We calculated the bulk modulus, elastic constant C13 and mean nearest-neighbour distance for 6 crystals that contain magnesium with rVV10 in the unnamed code. The results are given in the table.

<table>
<tr><th>crystal</th><th>structure</th><th>bulk modulus (GPa)</th><th>C13 (GPa)</th><th>mean nearest-neighbour distance (Å)</th></tr>
<tr><td>MgH2O2</td><td>P-3m1</td><td>55</td><td>15.77</td><td>1.1994</td></tr>
<tr><td>MgAsSe3</td><td>R-3</td><td>29</td><td>11.50</td><td>2.4562</td></tr>
<tr><td>MgGa2Se4</td><td>R-3m</td><td>36</td><td>14.90</td><td>2.4599</td></tr>
<tr><td>MgSc2Se4</td><td>R-3m</td><td>33</td><td>25.53</td><td>2.5683</td></tr>
<tr><td>MgI2</td><td>P4_2/nmc</td><td>15</td><td>11.55</td><td>2.7646</td></tr>
<tr><td>MgGe2Br6</td><td>P-3m1</td><td>21</td><td>11.29</td><td>2.8110</td></tr>
</table>

As a rule, though not without exceptions, the crystals with the larger mean nearest-neighbour distance were those with the lower bulk modulus. For MgGa2Se4 compared with MgAsSe3, the tendency was reversed. The mean nearest-neighbour distance was 2.4599 Å against 2.4562 Å, while the bulk modulus was 36 GPa against 29 GPa, so MgGa2Se4 had the larger mean nearest-neighbour distance and still the higher bulk modulus. Reading down the column, we found the highest bulk modulus for MgH2O2 (55 GPa) and the lowest bulk modulus for MgI2 (15 GPa).